Using r2SCAN+rVV10 in VASP 6.6.1, band gaps were calculated for 10 crystals that contain bromine, and the table gives the results. All structures come from an earlier relaxation with PBE+D3(BJ), a different method. Only the formula is needed for the mean atomic mass, so this column is not a calculated result.

\begin{tabular}{lrrr}
\hline
crystal & structure & band gap (eV) & mean atomic mass (u) \\
\hline
NbSbBr & P3m1 & 0.000 & 98.19 \\
HfCdBr6 & R3 & 3.263 & 96.29 \\
GaSbBr & P-3m1 & 0.000 & 90.46 \\
CdSnBr6 & R3 & 2.180 & 88.82 \\
RhRuBr6 & P-31m & 0.197 & 85.43 \\
Ta2PdBr3N3 & Cm & 0.745 & 83.34 \\
NbWBr2N2 & Cm & 0.000 & 77.43 \\
HfTiBr2N2 & Pmm2 & 1.330 & 69.03 \\
NbMoBr2N2 & P-6m2 & 0.000 & 62.78 \\
HfTiBrN2Cl & Pm & 1.445 & 61.62 \\
\hline
\end{tabular}

In this table the mean atomic mass and the band gap show no clear relation. For the 3 crystals that contain hafnium, the mean band gap comes to 2.013 eV. The other crystals give a mean of 0.446 eV. Calculations of this kind do not show whether all of these crystals can be made, and some of them exist only on paper.